Below are 11 films that contain tin with their ionisation energy and electron affinity, all computed with LDA using GPAW. Relaxation of the structures had been done earlier, with PBEsol.

| crystal | crystal structure | film | ionisation energy (eV) | electron affinity (eV) |
|---|---|---|---|---|
| SnF2(001) | P4_12_12 | 6.2 Å | 5.888 | 3.1 |
| Si3GeSn2(100) | I-4m2 | 8.3 Å, H-capped | 4.494 | 3.6 |
| GeSnTe2(11-20) | C2/m | 4.3 Å | 4.498 | 3.9 |
| Sn2PbTe3(001) | – | 10 Å, Sn at the surface | 4.448 | 4.1 |
| Zr2AuIrSn2(11-20) | R3m | 4.5 Å | 4.364 | 4.2 |
| GeSn2Pb(11-20) | P3m1 | 4.5 Å | 4.503 | 4.4 |
| HfSnS3(010) | Pnma | 3.7 Å | 6.369 | 4.5 |
| SrSnS3(010) | Pnma | 7.7 Å | 5.711 | 4.8 |
| TiSnS4(110) | Imma | 12.5 Å | 6.189 | 5.8 |
| GeSnO4(001) | P2_1/c | 7.6 Å | 7.399 | 6.6 |
| SnSiO4(100) | Pmn2_1 | 4.4 Å | 7.051 | 7.0 |

The electron affinity ranges from 3.1 eV for SnF2(001) to 7.0 eV for SnSiO4(100). Crystals with a larger electron affinity tend to have a higher ionisation energy. The tendency fails for Zr2AuIrSn2(11-20) compared with SnF2(001). Its electron affinity is larger (4.2 eV against 3.1 eV), but its ionisation energy is lower (4.364 eV against 5.888 eV).